For 9 point defects in crystals that contain gallium, the substitution energy and density of states near the Fermi level were calculated with r2SCAN using VASP 6.6.1 and are given below.

\begin{tabular}{lrrrr}
\hline
crystal & crystal structure & defect & substitution energy (eV) & DOS within 0.4 eV of the Fermi level (states/eV per atom) \\
\hline
Ti5Ga4 & P6\_3/mcm & Ge-doped, cell of 36 atoms & -0.648 & 0.945 \\
GaFeCo2 & Heusler & Al-doped, cell of 32 atoms & -0.560 & 0.452 \\
ZrGaCo2 & Heusler & Al-doped, cell of 32 atoms & -0.364 & 0.472 \\
Nb2GaC & P6\_3/mmc & Al-doped, cell of 32 atoms & 0.083 & 0.380 \\
Ba2MgGa7 & P-4m2 & Ag-doped, cell of 40 atoms & 0.289 & 0.293 \\
GaCuS2 & R-3m & Sn-doped, cell of 28 atoms & 0.477 & 0.287 \\
ZnGaAu & P-62m & In-doped, cell of 27 atoms & 1.377 & 0.296 \\
Ba3Al3Ga2 & P6\_3/mmc & Li-doped, cell of 32 atoms & 1.410 & 0.437 \\
Li2GaIr & F-43m & Hg-doped, cell of 32 atoms & 1.599 & 0.273 \\
\hline
\end{tabular}

Ge-doped Ti5Ga4 shows the highest density of states near the Fermi level in the table, 0.945 states/eV per atom, while Hg-doped Li2GaIr shows the lowest, 0.273 states/eV per atom. The substitution energy and the density of states near the Fermi level tend to run in opposite directions: a higher substitution energy usually comes with a lower density of states near the Fermi level. The tendency fails for Li-doped Ba3Al3Ga2 and Ag-doped Ba2MgGa7. Although Li-doped Ba3Al3Ga2 has the higher substitution energy, 1.410 eV against 0.289 eV, its density of states near the Fermi level of 0.437 states/eV per atom is higher than the 0.293 states/eV per atom of Ag-doped Ba2MgGa7.

All defects are treated as neutral. Their energies are given for atoms exchanged with the pure elements.